The maximum atomic spin moments of 7 crystals that contain sulfur were calculated with the unnamed code at the HSE06 level and are collected in the table. Relaxation of the structures had been done with PBEsol ahead of these runs. The mean atomic mass is not a calculated result but follows from the formula.

| crystal | structure | mean atomic mass (u) | max. spin moment of an atom (μB) |
|---|---|---|---|
| LaNdS2 | P4/mmm | 86.8 | 3.06 |
| MnCdSeS | R3m | 69.6 | 4.43 |
| GaMo4Se4S4 | Cm | 69.0 | 0.22 |
| MnFeSeS | R3m | 55.5 | 4.13 |
| Mn4Co4CS | P4/mmm | 50.0 | 2.84 |
| MnZn2S3 | I-4m2 | 47.0 | 4.14 |
| LiFeS2 | C2/m | 31.7 | 1.10 |

At the top end, MnCdSeS reaches a maximum atomic spin moment of 4.43 μB, and at the bottom end GaMo4Se4S4 has 0.22 μB. The values give no clear sign that maximum atomic spin moment and mean atomic mass are connected in this set. The 4 crystals that contain manganese have a mean maximum atomic spin moment of 3.88 μB, against 1.46 μB for the rest.